Results for crystals that contain tellurium: volume per atom and density

For 15 crystals that contain tellurium I calculated the volume per atom and density with PET-MAD-S 1.6, using UPET. The results are in the table. Unlike the other columns, the mean atomic mass came from the formula alone.

```
crystal        structure  volume per atom (Å³)  density (g/cm³)  mean atomic mass (u)
WMo2TeO12           Imm2                  13.7              5.3                    43
Sr2PtTeO6           I4/m                  13.5              7.3                    59
Be4Te3Se           P-43m                  21.2              4.9                    62
BeSnTeC       I2_12_12_1                  19.3              5.8                    67
Zn2TeSe             P3m1                  25.6              5.5                    84
Sc2Ge2Te3Se2          Cm                  27.2              5.3                    86
Zn5Te4Se             R3m                  27.3              5.6                    92
ZnCd2TeSe2            Cm                  28.7              5.6                    96
ZnCdTeSe             R3m                  28.7              5.6                    96
GaCuTe2           I4/mcm                  24.1              6.7                    97
Ru2Sb2TeS           P2_1                  20.5              8.2                   101
ScAuTe2           P4/mmm                  23.1              8.9                   124
Ge4Bi3SbTe10          Pm                  33.1              6.5                   129
ZnHg4Te5             R3m                  34.1              7.3                   151
Pb5Te4Se          I4/mmm                  34.1              7.9                   163
```

Crystals with a higher mean atomic mass mostly had a higher density as well. ZnCd2TeSe2 and Sr2PtTeO6 did not fit this. The mean atomic mass of ZnCd2TeSe2 was higher (96 u against 59 u), but its density was lower, 5.6 g/cm³ against 7.3 g/cm³. The lower density of ZnCd2TeSe2 despite its heavier atoms came down to volume. Each atom occupied 28.7 Å³ in ZnCd2TeSe2 but only 13.5 Å³ in Sr2PtTeO6, and density is mean atomic mass divided by volume per atom.